### Lattice parameter b, minimum direct gap and mean nearest-neighbour distance for crystals of space group Pm that contain nitrogen

This table lists lattice parameter b, minimum direct gap and mean nearest-neighbour distance for 6 crystals of space group Pm that contain nitrogen. All values were calculated with r2SCAN in GPAW 26.7.0.

```
crystal     b (Å)  minimum direct gap (eV)  mean nearest-neighbour distance (Å)
HfGe2N4      3.20                     2.08                                 1.87
Ge2SnN4      3.19                     1.60                                 1.87
Sc2AlBN4     3.15                     0.79                                 1.80
Si3GeSn2N8   3.10                     2.31                                 1.79
Ge2SiN4      3.03                     3.41                                 1.79
Si3Ge3N8     3.00                     4.01                                 1.77
```

The mean nearest-neighbour distances mostly follow the lattice parameters b. A crystal with a larger lattice parameter b usually has a larger mean nearest-neighbour distance.